For 12 crystals that contain germanium, we calculated the band gaps with B3LYP, using PySCF 2.15.1, and the results are collected in the table below. The calculations start from structures that had already been relaxed with r2SCAN. Unlike the other columns, the mean atomic mass comes from the formula rather than from the calculations.

```
crystal,structure,band gap (eV),mean atomic mass (u)
KGeI3,cubic perovskite,1.268,98.49
Ge3TeSeS,P3m1,1.390,76.09
Ge5C3,P-43m,0.677,49.90
GeSnTe2,Cm,1.316,111.63
BaGeF6,R-3m,8.519,40.49
Si3Ge5,P-43m,1.448,55.93
Si5Ge3,Pm,1.769,44.79
SiGeSn2,P-4m2,1.002,84.53
Si3Ge2Sn,P3m1,1.411,58.04
Si3Ge,P3m1,1.965,39.22
Ge3SnTe4,Pmmm,0.422,105.88
GeSnSe2,Cm,1.148,87.32
```

As a rule, though not without exceptions, a larger band gap goes along with a lower mean atomic mass in this set. The trend does not hold for GeSnTe2 and Ge5C3. Although the band gap of GeSnTe2, 1.316 eV, is larger than that of Ge5C3, 0.677 eV, its mean atomic mass is higher, at 111.63 u against 49.90 u. KGeI3 and SiGeSn2 likewise do not follow the pattern: with a band gap of 1.268 eV, KGeI3 lies above SiGeSn2 at 1.002 eV, but the mean atomic mass of KGeI3, 98.49 u, is higher than the 84.53 u found for SiGeSn2. The largest band gap in the table belongs to BaGeF6 (8.519 eV), and the smallest belongs to Ge3SnTe4 (0.422 eV).